I calculated the surface energy, density of states near the Fermi level and work function of 15 films that contain iridium with PBEsol, using VASP 6.6.1, and the values are collected in the table below.

```
crystal        crystal structure    film  surface energy (J/m²)  DOS within 0.2 eV of the Fermi level (states/eV per atom)  work function (eV)
Al4Cu5Ir(010)               C2/m   6.0 Å                   1.56                                                      0.436               4.720
Ga3Ir(100)              P4_2/mnm   9.7 Å                   1.61                                                      0.410               4.756
IrRuO4(100)              P-42_1m   8.9 Å                   2.05                                                      0.816               5.847
PdIrGe(100)               P4/nmm   7.7 Å                   1.61                                                      0.713               4.951
TiIrO4(010)                 Cmmm   6.5 Å                   0.93                                                      0.613               5.970
CuIr(110)                 P4/mmm  11.3 Å                   2.49                                                      1.725               5.287
PtIrSiGe(010)             Pmc2_1  12.2 Å                   2.14                                                      0.212               4.921
CoAgIr(100)                 Imm2   5.4 Å                   2.35                                                      1.200               4.456
Ir3Mo(111)            Cu3Au type   4.4 Å                   2.62                                                      1.017               5.269
Al2CuIr(110)              P4/mmm   4.2 Å                   1.72                                                      0.552               4.870
PtIrGe2(100)              Pmn2_1   7.4 Å                   1.75                                                      0.581               4.811
RhIr3(100)                I4/mmm   3.8 Å                   3.16                                                      2.030               5.670
CoIr(001)                   C2/m  17.3 Å                   3.36                                                      1.451               5.247
IrW(100)                    Pmma   6.7 Å                   3.10                                                      0.938               5.189
IrRu(100)                   C2/m   8.8 Å                   2.82                                                      1.215               5.461
```

- Of all the crystals here, RhIr3(100) has the highest density of states near the Fermi level, 2.030 states/eV per atom, and PtIrSiGe(010) the lowest density of states near the Fermi level, 0.212 states/eV per atom.
- Where the density of states near the Fermi level is higher, the surface energy is mostly higher as well.
- I'd point out TiIrO4(010) and PtIrSiGe(010) as a counterexample. TiIrO4(010) has a density of states near the Fermi level of 0.613 states/eV per atom and PtIrSiGe(010) one of 0.212 states/eV per atom, while their surface energies are 0.93 J/m² and 2.14 J/m², so the surface energy of TiIrO4(010) is lower.
- Split by whether they contain germanium, the crystals give mean densities of states near the Fermi level of 0.502 states/eV per atom (those 3) and 1.034 states/eV per atom (the rest).